# Computed density, band gap and volume per atom for crystals of space group Cmmm

Using revPBE in GPAW, we calculated the density, band gap and volume per atom of 14 crystals of space group Cmmm, and the results are listed below.

| crystal | density (g/cm³) | band gap (eV) | volume per atom (Å³) |
|---|---|---|---|
| Hf3SiO8 | 8.118 | 2.748 | 11.788 |
| Al3InN4 | 5.334 | 2.875 | 9.797 |
| HfSiO4 | 7.036 | 1.814 | 10.643 |
| TiSiO4 | 4.048 | 1.145 | 9.568 |
| GeSn3O8 | 6.433 | 0.605 | 11.977 |
| SiSn3O8 | 6.173 | 1.006 | 11.482 |
| VW | 12.966 | 0.000 | 15.034 |
| TiSnO4 | 5.412 | 1.643 | 11.792 |
| NbSi | 6.264 | 0.000 | 16.036 |
| TiSi | 4.241 | 0.000 | 14.870 |
| ZrSiO4 | 4.745 | 1.516 | 10.692 |
| GeSnO4 | 6.262 | 0.596 | 11.285 |
| Sc2AlInN4 | 5.290 | 1.010 | 11.291 |
| SiGeO4 | 5.028 | 2.463 | 9.066 |

There is a general tendency for the band gap to be smaller in crystals whose volume per atom is larger. Counterexample: Hf3SiO8, volume per atom 11.788 Å³, band gap 2.748 eV, against TiSiO4, volume per atom 9.568 Å³, band gap 1.145 eV. The volume per atom is larger for Hf3SiO8, the band gap larger. In the series TiSiO4 1.145 eV, ZrSiO4 1.516 eV, HfSiO4 1.814 eV, only one element changes, moving down its group, and the band gap rises at every step. Hf3SiO8 and GeSn3O8 have nearly the same volume per atom (11.788 Å³ and 11.977 Å³), but their band gap differs clearly: 2.748 eV against 0.605 eV.